Here are 8 crystals of space group R-3c. The columns show band gaps. These are calculated values. The method is PBEsol, and the program is GPAW. The crystal structures were relaxed beforehand with PBE. The mean atomic mass is known from the formula alone. The calculations do not produce it.

| crystal | mean atomic mass (u) | band gap (eV) |
|---|---|---|
| AlF3 | 21.0 | 7.46 |
| Al2O3 | 20.4 | 5.68 |
| GaF3 | 31.7 | 4.44 |
| InF3 | 43.0 | 3.88 |
| CuBiO3 | 64.1 | 0.00 |
| Ti2O3 | 28.7 | 0.00 |
| LaGaSe3 | 89.1 | 0.00 |
| NbAl5 | 38.0 | 0.00 |

Here the band gap drops steadily: AlF3 7.46 eV, GaF3 4.44 eV, InF3 3.88 eV. The only change is one element, going down its group. A higher mean atomic mass mostly goes with a smaller band gap. The link is not strict.

An exception is InF3 compared with Ti2O3. Its mean atomic mass is higher: 43.0 u versus 28.7 u. Its band gap is larger: 3.88 eV versus 0.00 eV. The mean band gap is 5.26 eV for the 3 crystals that contain fluorine. It is 1.14 eV for the remaining ones.